For 7 crystals that contain germanium, density and volume per atom were calculated with vdW-DF2, using SIESTA 5.4.2. The results are tabulated below. The mass column is derived from the formula alone.

| crystal | structure | density (g/cm³) | mean atomic mass (u) | volume per atom (Å³) |
|---|---|---|---|---|
| Ti2GeO6 | C2 | 2.842 | 29 | 17.160 |
| Si2GeSnO8 | C2 | 3.431 | 31 | 15.144 |
| Ti4ZnGeC2 | P-6m2 | 5.039 | 44 | 14.562 |
| Zr2HfGeO8 | Cm | 5.393 | 47 | 14.410 |
| SiGeO4 | C222_1 | 3.185 | 27 | 14.312 |
| Si2GeO6 | C2 | 3.138 | 25 | 13.217 |
| HfTi2GeO8 | Cm | 5.107 | 40 | 12.867 |

The table shows a tendency for density to follow mean atomic mass. Crystals with a higher mean atomic mass mostly have a higher density. Ti2GeO6 and SiGeO4 go against this tendency. Ti2GeO6 has the higher mean atomic mass (29 u against 27 u), yet its density is lower: 2.842 g/cm³ against 3.185 g/cm³.

The lower density of Ti2GeO6 comes from more room per atom, not lighter atoms. Volume per atom is 17.160 Å³ for Ti2GeO6 and 14.312 Å³ for SiGeO4. Since density is mean atomic mass divided by volume per atom, this outweighs the heavier atoms of Ti2GeO6. The highest density in the table belongs to Zr2HfGeO8 (5.393 g/cm³), the lowest to Ti2GeO6 (2.842 g/cm³).